**Values of density of states near the Fermi level and work function in films with (100) faces that contain tungsten**

The table below lists the density of states near the Fermi level and work function of 6 films with (100) faces that contain tungsten, all calculated with PBEsol in SIESTA 5.4.2.

| crystal | film | DOS within 0.2 eV of the Fermi level (states/eV per atom) | work function (eV) |
|---|---|---|---|
| Ta3VW(100) | 7 Å, V at the surface | 1.156 | 3.64 |
| Ta4W(100) | 7 Å, Ta at the surface | 0.952 | 3.65 |
| CoW2Mo2(100) | 13 Å, Co at the surface | 0.847 | 4.63 |
| W2Mo3(100) | 13 Å, Mo at the surface | 0.742 | 3.85 |
| Ga5W2(100) | 14 Å, Ga at the surface | 0.531 | 4.46 |
| Ga13W6Si2(100) | 14 Å, Si at the surface | 0.491 | 4.48 |

The work function is largest for CoW2Mo2(100) (4.63 eV) and smallest for Ta3VW(100) (3.64 eV). As a rough guide, the crystals whose work function is larger are mostly the ones whose density of states near the Fermi level is lower. An example that does not fit is CoW2Mo2(100), whose work function of 4.63 eV is larger than the 4.46 eV of Ga5W2(100), while its density of states near the Fermi level, at 0.847 states/eV per atom, is higher than the 0.531 states/eV per atom of Ga5W2(100).